This brief covers 9 crystals of space group R-3c. Their band gap and mean nearest-neighbour distance were calculated with LDA, run in GPAW.

```
crystal  band gap (eV)  mean nearest-neighbour distance (Å)
MgCO3            5.005                                1.440
CdCO3            2.993                                1.477
YScO3            3.773                                2.068
LuBO3            5.106                                1.540
CdSe3C           0.176                                2.020
MgGeO3           2.422                                1.790
MgSiO3           3.827                                1.684
Al2S3            2.325                                2.354
GaBO3            4.250                                1.495
```

As a tendency, a larger band gap goes with a smaller mean nearest-neighbour distance. YScO3 and MgGeO3 run against this: YScO3 has the larger band gap (3.773 eV against 2.422 eV), yet its mean nearest-neighbour distance is larger, 2.068 Å against 1.790 Å. Down one group of the periodic table, the band gap decreases step by step: MgCO3 5.005 eV, MgSiO3 3.827 eV, MgGeO3 2.422 eV.